I calculated the maximum shift of a host atom and defect formation energy of 9 point defects in crystals that contain iridium with PET-OMAD-S. The program used was UPET. The results are collected in the table.

```
crystal,crystal structure,defect,max. shift of a host atom (Å),defect formation energy (eV)
BaIr2B2,I4/mmm,"C interstitial, cell of 26 atoms",0.518,0.467
YIr2,cubic Laves,"Ir-on-Y antisite, cell of 24 atoms",0.179,1.227
CaIr2,cubic Laves,"B interstitial, cell of 25 atoms",0.569,1.265
AlIr,P3m1,"C interstitial, −3% biaxial strain in the (0001) plane, cell of 33 atoms",0.180,1.496
LaIrSi3,I4mm,"Si vacancy (5-fold site), cell of 44 atoms",0.217,1.995
Ni3IrSi4,Pm,"Si-on-Ir antisite, cell of 32 atoms",0.122,2.442
Ir3Te4Se4,P-1,"Se interstitial, cell of 34 atoms",0.323,2.684
LaScIr4,F-43m,"Sc vacancy, cell of 23 atoms",0.350,3.035
Ir,fcc,"Ir interstitial, cell of 28 atoms",0.376,11.981
```

I could not find a clear trend between the maximum shift of a host atom and the defect formation energy in this table. Of all crystals in the table, the B interstitial in CaIr2 has the largest maximum shift of a host atom, at 0.569 Å. The Si-on-Ir antisite in Ni3IrSi4 has the smallest maximum shift of a host atom, at 0.122 Å.